Effective electron mass and band gap of crystals that contain silicon

The table lists effective electron mass and band gap for 14 crystals that contain silicon, calculated with r2SCAN in VASP. All crystals were first relaxed with PBEsol, and the calculations were then performed on the relaxed structures.

```
crystal              electron mass (mₑ)  band gap (eV)
Si4Ge5Sn (Cm)                      0.25            0.5
Li2SiSnCO7 (P2_1/m)                0.61            4.0
YInSi2O7 (C2)                      0.47            4.3
SnSiO4 (C222_1)                    0.54            3.6
SiGe2SnO8 (P3m1)                   0.42            3.5
ZrSiGe2O8 (P3m1)                   0.55            4.0
Os2Si3 (Pbcn)                      0.36            1.0
Si3PbC4 (P-43m)                    0.49            2.4
Si3SnO8 (Cmmm)                     0.37            4.2
Si5PbC6 (P3m1)                     0.42            0.5
ZrHf2SiO8 (I-4m2)                  0.61            4.8
Nb4Co4SiGe3 (P-43m)                0.25            1.2
ZrSi3O8 (P-4m2)                    0.71            5.2
Si3GeSn2N8 (Pm)                    0.33            2.4
```

In most pairs of crystals, the one with the larger band gap also has the larger effective electron mass. The comparison of Si3SnO8 with Si3PbC4 runs against the tendency: the band gap of Si3SnO8 is larger (4.2 eV against 2.4 eV), whereas its effective electron mass is smaller (0.37 mₑ against 0.49 mₑ).